The table lists the net spin moment per atom and density of states near the Fermi level of 13 films with (110) faces, calculated with WC in FLEUR. Prior to these calculations, the structures were relaxed with PBEsol.

```
crystal         crystal structure                     film  net moment per atom (μB)  DOS within 0.2 eV of the Fermi level (states/eV per atom)
NiAg(110)                       –   8 Å, Ag at the surface                       0.2                                                      1.416
CoSi(110)               CsCl type                   11.7 Å                       0.2                                                      0.611
NiCu(110)                  P4/mmm                    7.0 Å                       0.3                                                      1.127
Ni(110)                         –   7 Å, Ni at the surface                       0.7                                                      1.742
Al3Fe2Ni5(110)                  –  10 Å, Fe at the surface                       0.7                                                      0.762
MnAlCdCu(110)                P4mm                    8.0 Å                       0.7                                                      0.561
MnNi2Sb(110)              Heusler                    4.2 Å                       1.2                                                      0.770
FeCo2Pt(110)                    –   8 Å, Pt at the surface                       1.6                                                      1.084
Mn2AlAu(110)                 Pmmm                    9.0 Å                       1.7                                                      0.841
FePt(110)                  P4/mmm                    5.7 Å                       1.7                                                      1.020
FeCo2Ru(110)                    –   8 Å, Ru at the surface                       1.9                                                      0.982
FeCo(110)               CsCl type                   11.9 Å                       2.2                                                      0.656
Eu2TeS(110)                P4/mmm                    6.1 Å                       3.5                                                      2.523
```

No clear relation between the net spin moment per atom and the density of states near the Fermi level was found in this table. The 5 crystals that contain nickel had a mean net spin moment per atom of 0.6 μB, compared with 1.7 μB for the others.